**Crystals of three elements: minimum optical phonon frequency, density, formation energy and maximum zone-centre phonon frequency without LO shift**

The table below lists the minimum optical phonon frequency, density, formation energy and maximum zone-centre phonon frequency without LO shift of 9 crystals of three elements, as calculated with PET-OMAD-S in UPET.

| crystal | structure | min. optical phonon at Γ (cm⁻¹) | density (g/cm³) | formation energy (eV/atom) | max. phonon at Γ, no LO shift (cm⁻¹) |
|---|---|---|---|---|---|
| NbMo3N4 | C2/m | 123 | 9.054 | -0.767 | 642.4 |
| In4Cu3Au | P2/m | 34 | 9.121 | -0.029 | 243.5 |
| LiAlGa | P6_3/mmc | 31 | 3.523 | -0.178 | 363.8 |
| Zr3Ge3N8 | R3 | 99 | 5.765 | -0.745 | 789.9 |
| ScNbTe3 | R-3 | -57 | 6.591 | -0.750 | 265.0 |
| AlInPt | half-Heusler | 163 | 9.567 | -0.587 | 221.0 |
| Ca3Zn4P4 | Immm | -58 | 4.183 | -0.638 | 320.1 |
| GeSnC4 | P3m1 | -43 | 6.094 | 1.122 | 1224.4 |
| HfNbSi4 | Amm2 | 121 | 6.965 | -0.599 | 445.6 |

For most entries, a higher minimum optical phonon frequency is accompanied by a higher density. This does not hold for LiAlGa and ScNbTe3. The minimum optical phonon frequency of LiAlGa is higher (31 cm⁻¹ against -57 cm⁻¹), but its density is lower (3.523 g/cm³ against 6.591 g/cm³). AlInPt is found to have the highest density in the table (9.567 g/cm³), while LiAlGa has the lowest (3.523 g/cm³). Frequencies given with a negative sign are imaginary. A structure for which such a frequency is found is not stable in this form.